Below are transverse speed of sound, bulk modulus and maximum zone-centre phonon frequency without LO shift of 14 crystals of space group C2/m, calculated with SevenNet-l3i5 using SevenNet.

| crystal | transverse speed of sound (km/s) | bulk modulus (GPa) | max. phonon at Γ, no LO shift (cm⁻¹) |
|---|---|---|---|
| Ti4NbN5 | 4.707 | 308.2 | 581.4 |
| HfTiN2 | 3.643 | 274.8 | 619.7 |
| Y6AlGaN8 | 3.583 | 173.7 | 587.3 |
| Y6GaInN8 | 3.576 | 171.1 | 574.9 |
| Ta2Nb3P5 | 2.011 | 145.3 | 362.3 |
| TaGa6W | 1.357 | 139.5 | 210.2 |
| ScInCu2O4 | 2.613 | 124.5 | 651.7 |
| Sr2BiSbO6 | 2.527 | 123.3 | 658.4 |
| Lu2Sn2O7 | 2.326 | 112.8 | 863.2 |
| CoNiAu2Sn4 | 1.547 | 93.9 | 199.4 |
| Li2Al3CuO6 | 3.502 | 87.5 | 715.8 |
| CrCo2Se4 | 2.461 | 80.3 | 259.7 |
| Al5In | 1.345 | 58.9 | 255.0 |
| Sc5Al2Sb7 | 1.796 | 53.9 | 194.4 |

As a rule, the entries with a higher transverse speed of sound are also those with a higher bulk modulus. The trend does not hold for Li2Al3CuO6 and Ta2Nb3P5. Although the transverse speed of sound of Li2Al3CuO6 is higher (3.502 km/s versus 2.011 km/s), its bulk modulus is lower (87.5 GPa versus 145.3 GPa). Split by whether they contain nitrogen, the crystals differ in mean bulk modulus: 231.9 GPa for those 4, 102.0 GPa for the others.

These results say nothing about whether every crystal here can be made. Some are known only on paper.